Below are 9 crystals of space group P-3m1 that contain carbon with their Drude plasma energy, basal-plane phonon-limited resistivity at 300 K and lattice parameter a, each calculated with r2SCAN using the unnamed plane-wave code.

```json
[
  {"crystal": "HfTi2C3", "Drude plasma energy (eV)": 3.8, "basal-plane phonon-limited resistivity at 300 K (μΩ cm)": 14, "a (Å)": 3.14},
  {"crystal": "Hf2TiC3", "Drude plasma energy (eV)": 3.7, "basal-plane phonon-limited resistivity at 300 K (μΩ cm)": 15, "a (Å)": 3.22},
  {"crystal": "TiNb2C3", "Drude plasma energy (eV)": 6.2, "basal-plane phonon-limited resistivity at 300 K (μΩ cm)": 23, "a (Å)": 3.14},
  {"crystal": "HfNb2C3", "Drude plasma energy (eV)": 5.3, "basal-plane phonon-limited resistivity at 300 K (μΩ cm)": 28, "a (Å)": 3.21},
  {"crystal": "ZrNb2C3", "Drude plasma energy (eV)": 5.4, "basal-plane phonon-limited resistivity at 300 K (μΩ cm)": 29, "a (Å)": 3.22},
  {"crystal": "Ti2VC3", "Drude plasma energy (eV)": 4.2, "basal-plane phonon-limited resistivity at 300 K (μΩ cm)": 36, "a (Å)": 3.01},
  {"crystal": "VMoC2", "Drude plasma energy (eV)": 4.9, "basal-plane phonon-limited resistivity at 300 K (μΩ cm)": 46, "a (Å)": 2.91},
  {"crystal": "HfV2C3", "Drude plasma energy (eV)": 3.8, "basal-plane phonon-limited resistivity at 300 K (μΩ cm)": 89, "a (Å)": 3.07},
  {"crystal": "Zr2PC", "Drude plasma energy (eV)": 3.5, "basal-plane phonon-limited resistivity at 300 K (μΩ cm)": 106, "a (Å)": 3.44}
]
```

The table reveals no clear link between the basal-plane phonon-limited resistivity at 300 K and the Drude plasma energy. In the series TiNb2C3 23 μΩ cm, ZrNb2C3 29 μΩ cm, HfNb2C3 28 μΩ cm, one element moves down its group of the periodic table, but the basal-plane phonon-limited resistivity at 300 K does not change in one direction throughout. The 4 crystals that contain titanium have a mean basal-plane phonon-limited resistivity at 300 K of 22 μΩ cm, the others a mean of 60 μΩ cm. Zr2PC shows the highest basal-plane phonon-limited resistivity at 300 K in the table, at 106 μΩ cm, while HfTi2C3 shows the lowest basal-plane phonon-limited resistivity at 300 K, at 14 μΩ cm.